Calculated values of the density of states near the Fermi level and work function are given below for 9 films that contain thorium. They were obtained with r2SCAN+SOC, using the unnamed plane-wave code. Relaxation of the crystal structures had been carried out with r2SCAN before the present calculations were made.

| crystal | crystal structure | film | DOS within 0.2 eV of the Fermi level (states/eV per atom) | work function (eV) |
|---|---|---|---|---|
| ThSi2(110) | I4_1/amd | 7.2 Å | 0.477 | 3.752 |
| ThRu2B2(001) | Fddd | 7.5 Å | 0.558 | 3.122 |
| ThCu2Si2(100) | P4/nmm | 6.1 Å | 0.611 | 4.072 |
| ThOs2Si2(100) | I4/mmm | 8.4 Å | 0.623 | 4.338 |
| ThAlRh(10-10) | P-62m | 12.3 Å | 0.655 | 2.857 |
| ThTl3(111) | Cu3Au type | 8.2 Å | 0.771 | 3.816 |
| ThCu2(10-11) | P6/mmm | 10.1 Å | 0.795 | 3.188 |
| ThWB4(010) | Cmmm | 4.8 Å | 0.814 | 3.261 |
| Th2Al(101) | I4/mcm | 4.5 Å | 1.513 | 3.227 |

When the entries are compared, no systematic connection is found between the density of states near the Fermi level and the work function.